Calculated values of net spin moments per atom for 13 crystals that contain palladium are collected in the table. The calculations used PBE in Quantum ESPRESSO. The column of mean atomic mass follows from the formula alone.

```
crystal	structure	mean atomic mass (u)	net moment per atom (μB)
MnPdO2	P4/mmm	48.34	0.00
Al2Ni9Pd	P4/mmm	57.39	0.25
Fe2Ni8PdPt	P2/m	73.56	0.98
CoNiPdRu	Pmmm	81.28	1.10
FeCoPd2	Cmmm	81.90	1.43
FeCoPd2	Cm	81.90	1.39
MnFe4Pd2Pt	Pmmm	85.78	2.02
MnCo4Pd2Pt	Pmmm	87.32	1.48
Fe3Pd5	Pmm2	87.45	1.32
FePdRh2	P4mm	92.02	0.73
Fe2Ag3Pd3	P4mm	94.32	0.96
MnPd2Sb	Heusler	97.38	1.08
Co8Pd3Ir3	P3m1	97.67	1.22
```

The net spin moment per atom does not follow the mean atomic mass in any clear way across these crystals. The net spin moment per atom is largest for MnFe4Pd2Pt (2.02 μB) and smallest for MnPdO2 (0.00 μB).

Whether every crystal here can actually be made is not shown by these calculations. Some are known only on paper.